## Crystals of the CsCl type that contain ruthenium: lattice parameter a, formation energy and density

The table lists lattice parameter a, formation energy and density for 6 crystals of the CsCl type that contain ruthenium. All values were calculated with rSCAN in VASP 6.6.1.

| crystal | a (Å) | formation energy (eV/atom) | density (g/cm³) |
|---|---|---|---|
| TaRu | 3.16 | -0.300 | 14.9 |
| TiRu | 3.07 | -0.831 | 8.6 |
| VRu | 2.99 | -0.277 | 9.5 |
| AlRu | 2.98 | -0.706 | 8.0 |
| NbRu | 3.16 | -0.164 | 10.2 |
| RuSi | 2.92 | -0.613 | 8.6 |

The density follows the lattice parameter a in most cases. A larger lattice parameter a tends to mean a higher density. TiRu goes against this: its lattice parameter a is larger than that of VRu (3.07 Å against 2.99 Å), yet its density is lower (8.6 g/cm³ against 9.5 g/cm³).